## Calculated effective hole mass, refractive index and static permittivity of crystals of space group R3

The table below lists the effective hole mass, refractive index and static permittivity of 10 crystals of space group R3. All values were calculated with PBE in VASP.

| crystal | hole mass (mₑ) | long-wavelength refractive index | static relative permittivity |
|---|---|---|---|
| MgTi2GeO6 | 6.38 | 2.634 | 115.14 |
| MgZnSiGeO6 | 2.66 | 1.940 | 13.74 |
| CaCdSn2O6 | 2.42 | 2.097 | 12.49 |
| ScGa2BiO6 | 2.36 | 2.357 | 27.84 |
| MgCdSn2O6 | 2.34 | 2.102 | 12.37 |
| ScGa2InO6 | 1.99 | 2.169 | 17.41 |
| Hf3Si3N8 | 1.98 | 2.556 | 20.74 |
| LiSn2SbO6 | 1.72 | 2.322 | 33.93 |
| KLiNb2O6 | 1.67 | 2.225 | 39.12 |
| ZrHfCd2O6 | 1.55 | 2.210 | 23.05 |

- The effective hole mass spans a range from 1.55 mₑ for ZrHfCd2O6 up to 6.38 mₑ for MgTi2GeO6, which mark the smallest and largest values in the set.
- Knowing the effective hole mass of a crystal here tells you little about its static permittivity, because the two do not track each other in any clear way.
- For the 3 entries that contain magnesium, the effective hole mass averages 3.79 mₑ. For all other entries the average is 1.96 mₑ.